### Computed density of states near the Fermi level and net spin moment per atom of crystals that contain cobalt

Calculations with PBEsol, run in Quantum ESPRESSO 7.5, gave the density of states near the Fermi level and net spin moment per atom of 12 crystals that contain cobalt, which are listed in the table.

```
crystal              DOS within 0.2 eV of the Fermi level (states/eV per atom)  net moment per atom (μB)
Mn2CoO3 (Immm)                                                             0.6                     1.894
FeCo2Ni (P2/m)                                                             0.9                     1.617
FeCoNi2 (Pmma)                                                             0.7                     1.380
MnAlCo2 (Heusler)                                                          0.6                     1.008
CoNi3Pd2 (C2)                                                              1.4                     0.774
InCo (R-3m)                                                                0.9                     0.426
CoCu3 (Cmmm)                                                               0.7                     0.388
FeCoB2 (Pmn2_1)                                                            0.6                     0.272
Al3Co2 (R-3m)                                                              0.7                     0.231
Fe3Co3Pb2C2 (P-4m2)                                                        0.9                     0.216
TiCo3Pt3Mo (P-4m2)                                                         0.7                     0.162
Nb2Co3Pt3 (P-4m2)                                                          0.5                     0.104
```

- The net spin moment per atom ranged from 0.104 μB for Nb2Co3Pt3 to 1.894 μB for Mn2CoO3, so these two crystals had the smallest and the largest net spin moment per atom in the set.
- No clear connection between the net spin moment per atom and the density of states near the Fermi level was found in this set.
- We compared the 3 crystals that contain nickel with the rest: their mean net spin moment per atom was 1.257 μB, compared with 0.522 μB for the others.